A table of density and mean nearest-neighbour distance for crystals with the rock-salt structure

For this table we took 11 crystals with the rock-salt structure and ran AM05 calculations in VASP to get their density and mean nearest-neighbour distance. The mean atomic mass was simply worked out from each formula and was not part of the calculated results.

| crystal | mean atomic mass (u) | density (g/cm³) | mean nearest-neighbour distance (Å) |
|---|---|---|---|
| BaS | 84.7 | 4.3 | 3.1973 |
| InSe | 96.9 | 6.5 | 2.9149 |
| GaTe | 98.7 | 6.7 | 2.9014 |
| GaSb | 95.7 | 6.9 | 2.8460 |
| CdS | 72.2 | 6.0 | 2.7087 |
| LaN | 76.5 | 7.0 | 2.6264 |
| LaO | 77.5 | 7.8 | 2.5476 |
| YN | 51.5 | 6.0 | 2.4281 |
| CaO | 28.0 | 3.4 | 2.3906 |
| ScN | 29.5 | 4.4 | 2.2363 |
| ZnO | 40.7 | 6.9 | 2.1380 |

There was a rough trend: a higher mean atomic mass tended to come with a larger mean nearest-neighbour distance. An exception we marked was GaTe. Its mean atomic mass of 98.7 u was higher than the 84.7 u of BaS, but its mean nearest-neighbour distance of 2.9014 Å came out smaller than the 3.1973 Å of BaS. LaO and CdS broke the pattern too: LaO had the higher mean atomic mass, 77.5 u against 72.2 u, yet its mean nearest-neighbour distance was smaller, 2.5476 Å against 2.7087 Å. Going down the group in the series ScN 2.2363 Å, YN 2.4281 Å, LaN 2.6264 Å, the mean nearest-neighbour distance rose at every step. BaS stood out with the largest mean nearest-neighbour distance of the set, 3.1973 Å, and ZnO with the smallest mean nearest-neighbour distance, 2.1380 Å.